Volume per atom and density of crystals that contain silicon

For 17 crystals that contain silicon, the table gives the volume per atom and density as obtained from PBE calculations carried out with VASP 6.6.1. The column with the mean atomic mass is taken from the formula of each crystal rather than computed.

| crystal | structure | volume per atom (Å³) | density (g/cm³) | mean atomic mass (u) |
|---|---|---|---|---|
| Si2Br | P4_2/mmc | 32.98 | 2.28 | 45 |
| RbSi2 | CdI2 type | 27.39 | 2.86 | 47 |
| Si5C | Pmmm | 14.38 | 2.93 | 25 |
| Si2GeO6 | C2 | 13.62 | 3.04 | 25 |
| SiC | P3m1 | 10.49 | 3.17 | 20 |
| SiC2 | R-3m | 8.94 | 3.23 | 17 |
| Si3C2 | R-3c | 11.14 | 3.23 | 22 |
| Si2GeP3 | P4/mmm | 15.51 | 3.96 | 37 |
| In2SiS | Pmm2 | 25.05 | 4.80 | 72 |
| TaWSi4 | P6/mmm | 25.54 | 5.17 | 80 |
| SiAs3 | Fm-3m | 18.07 | 5.81 | 63 |
| SiGe3Sn2 | P-3m1 | 21.70 | 6.17 | 81 |
| Si2Bi | Cmcm | 23.80 | 6.17 | 88 |
| TiTaSi4 | Amm2 | 14.68 | 6.43 | 57 |
| CoSi | P1 | 10.87 | 6.64 | 44 |
| Ta2SiO3 | R-3m | 15.87 | 7.64 | 73 |
| Ta2Si | P6/mmm | 17.06 | 12.65 | 130 |

As a rule, though not always, a crystal with a higher mean atomic mass also has a larger volume per atom. Ta2Si and Si2Br show that the rule can fail. The mean atomic mass is higher for Ta2Si (130 u) than for Si2Br (45 u), whereas the volume per atom is smaller for Ta2Si (17.06 Å³) than for Si2Br (32.98 Å³). A further exception is found for SiGe3Sn2 and RbSi2. The mean atomic mass of SiGe3Sn2 is higher (81 u against 47 u), yet its volume per atom is smaller (21.70 Å³ against 27.39 Å³). Of the crystals listed, Si2Br has the largest volume per atom, 32.98 Å³, and SiC2 the smallest, 8.94 Å³. Among the entries, 4 crystals contain carbon. Their volume per atom averages 11.24 Å³, while the others average 20.16 Å³.